In this example we look at 10 crystals of space group R-3. For each of them the table gives the volume per atom and birefringence, all calculated with PBEsol using the unnamed code.

\begin{tabular}{lrr}
\hline
crystal & volume per atom (Å³) & birefringence, extraordinary less ordinary index \\
\hline
MgTiO3 & 10.203 & -0.2924 \\
SrHfO3 & 14.563 & -0.0983 \\
La2MgHfO6 & 12.886 & -0.1071 \\
HfCdO3 & 13.005 & -0.0838 \\
Na2TaNbO6 & 11.837 & 0.0255 \\
Ba2LaTaO6 & 15.854 & -0.0316 \\
MgHfSe3 & 23.411 & -0.1187 \\
ZnSiO3 & 8.997 & 0.0297 \\
LiNbO3 & 11.047 & -0.4200 \\
LiTaO3 & 11.123 & -0.3517 \\
\hline
\end{tabular}

Sorting the table by volume per atom leaves the values of birefringence in no recognisable order, so the two appear unrelated in this set. If we sort the table by volume per atom, MgHfSe3 comes out on top with 23.411 Å³, and ZnSiO3 sits at the bottom with 8.997 Å³. If we separate the crystals that contain hafnium from the others, we find a mean volume per atom of 15.966 Å³ for these 4 and 11.510 Å³ for the remaining ones.